The 13 crystals that contain hafnium in the table below were calculated with AM05 in SIESTA, and for each we give the density, formation energy and density of states near the Fermi level.

```
crystal    structure  density (g/cm³)  formation energy (eV/atom)  DOS within 0.2 eV of the Fermi level (states/eV per atom)
Sr2HfTaO6       I4/m            7.891                     −3.2211                                                       0.21
HfWO4         P4/mmm           11.545                     −2.4761                                                       0.71
SrHfCuO4        I4mm            7.612                     −2.4363                                                       0.10
BaHfCuO4        I4mm            7.973                     −2.3591                                                       0.12
ZrHf4N5         R-3m           12.640                     −2.0476                                                       0.30
HfTi2NbN4       P2/m            8.646                     −1.8874                                                       0.41
Hf2TiNbN4       Pmmm           10.692                     −1.8374                                                       0.38
ZrHfC2      I4_1/amd            9.771                     −0.9864                                                       0.14
Hf3VWC5          R3m           12.439                     −0.6954                                                       0.33
HfSi2           Fddd            8.313                     −0.6679                                                       0.30
HfWSi           I4mm           13.198                     −0.2858                                                       0.45
ZrHf9          P-6m2           12.955                      0.0008                                                       0.75
ZrHf         WC type           10.124                      0.0042                                                       0.90
```

Crystals with a higher density of states near the Fermi level mostly show a higher density too, although not every pair need follow this. One departure concerns ZrHf and ZrHf4N5. With 0.90 states/eV per atom, ZrHf has a higher density of states near the Fermi level than ZrHf4N5 with 0.30 states/eV per atom, but its density is lower: 10.124 g/cm³ compared with 12.640 g/cm³.